### A table of computed mean nearest-neighbour distance, density and band gap for crystals of space group Fd-3m

Using PBEsol in Quantum ESPRESSO, we computed the mean nearest-neighbour distance, density and band gap of 7 crystals of space group Fd-3m. The table summarizes these results.

<table>
<tr><th>crystal</th><th>mean nearest-neighbour distance (Å)</th><th>density (g/cm³)</th><th>band gap (eV)</th></tr>
<tr><td>ZrNbN2</td><td>2.2247</td><td>7.92</td><td>0.000</td></tr>
<tr><td>ScGaN2</td><td>2.1610</td><td>5.76</td><td>1.315</td></tr>
<tr><td>SiO2</td><td>1.6097</td><td>1.94</td><td>5.488</td></tr>
<tr><td>Ti2Ni</td><td>2.5044</td><td>5.93</td><td>0.000</td></tr>
<tr><td>GeO2</td><td>1.7210</td><td>2.77</td><td>2.820</td></tr>
<tr><td>CO2</td><td>1.3681</td><td>2.32</td><td>3.995</td></tr>
<tr><td>NaAlO2</td><td>2.1214</td><td>2.15</td><td>1.437</td></tr>
</table>

We observe an inverse trend between the band gap and the mean nearest-neighbour distance. Exceptions may occur. Compare SiO2 with CO2. The band gap is larger for SiO2 (5.488 eV against 3.995 eV). The mean nearest-neighbour distance is larger for SiO2 (1.6097 Å against 1.3681 Å). The band gap varies without a steady direction in CO2 3.995 eV, SiO2 5.488 eV, GeO2 2.820 eV, where one element goes down its group.